This table covers 9 crystals that contain manganese. Their density of states near the Fermi level and degree of spin polarisation near the Fermi level were obtained from calculations with WC in FLEUR MaX-R8.1. All structures had been relaxed with LDA prior to the calculations reported here. The mean atomic mass is not a calculated result but follows directly from the chemical formula.

| crystal | DOS within 0.2 eV of the Fermi level (states/eV per atom) | degree of spin polarisation (%) | mean atomic mass (u) |
|---|---|---|---|
| La2TiMnO6 (Fm-3m) | 0.3 | 95.76 | 48 |
| TaMnAlRu (F-43m) | 0.9 | 66.20 | 91 |
| MnFe3 (R-3m) | 1.2 | 41.66 | 56 |
| MnTe (NiAs type) | 1.1 | 38.22 | 91 |
| MnCoAgSn (F-43m) | 0.8 | 38.00 | 85 |
| TaMnAlPt (F-43m) | 0.8 | 36.01 | 114 |
| La2MnRuO6 (Fm-3m) | 0.3 | 25.26 | 53 |
| MnRh (P4/mmm) | 1.0 | 24.71 | 79 |
| Mn6ZnAgN2 (P4/mmm) | 0.8 | 22.97 | 53 |

No consistent trend connects the density of states near the Fermi level with the degree of spin polarisation near the Fermi level in this table.